# Crystals that contain tantalum and their effective hole mass and effective electron mass

The table below holds 8 crystals that contain tantalum. Its columns give the effective hole mass and effective electron mass. The values come from calculations with r2SCAN in the unnamed plane-wave code. The crystal structures were relaxed beforehand with PBE.

```
crystal    structure  hole mass (mₑ)  electron mass (mₑ)
Ca2TaBiO6       I4/m             0.5               0.657
YTaPb2O6        Amm2             0.8               0.451
Sr2TaSbO6       I4/m             0.4               0.518
Lu2TaNbO8         P2             2.1               3.532
Ca2TaSbO6       I4/m             0.4               0.561
LuYTa2O8          P2             3.3               2.107
Lu2TaPO8          Cm             2.9               1.320
TaSn2SbO6       I4/m             0.4               0.385
```

Crystals with a larger effective hole mass mostly have a larger effective electron mass as well. This is a tendency, not a strict rule. One exception is YTaPb2O6 against Ca2TaSbO6. YTaPb2O6 has the larger effective hole mass (0.8 mₑ against 0.4 mₑ). Yet its effective electron mass is smaller: 0.451 mₑ against 0.561 mₑ. Among the crystals that contain lutetium, 3 in all, the mean effective hole mass is 2.8 mₑ. Among the remaining ones it is 0.5 mₑ.